### Formation energy, maximum atomic spin moment and density of states near the Fermi level for a set of crystals that contain rhodium

LDA calculations in GPAW 26.7.0 give the formation energy, maximum atomic spin moment and density of states near the Fermi level of the 8 crystals that contain rhodium listed here.

```
crystal           formation energy (eV/atom)  max. spin moment of an atom (μB)  DOS within 0.2 eV of the Fermi level (states/eV per atom)
MnRhP4 (P2/m)                        -0.6833                             0.081                                                      0.321
MnCoRhGe (F-43m)                     -0.2089                             3.148                                                      0.406
Co2NiRh (Pmm2)                        0.0506                             1.653                                                      1.112
Co3Rh (P2_1/m)                        0.0555                             1.594                                                      1.255
NiRh2 (P-3m1)                         0.0609                             0.199                                                      1.625
CoRh (Pmmn)                           0.0804                             1.527                                                      1.372
CoRh (CsCl type)                      0.2623                             1.612                                                      2.041
CoRh (Cmmm)                           0.3083                             1.720                                                      1.932
```

No clear link between formation energy and maximum atomic spin moment appears in these data. The largest maximum atomic spin moment in the table belongs to MnCoRhGe, 3.148 μB, the smallest to MnRhP4, 0.081 μB.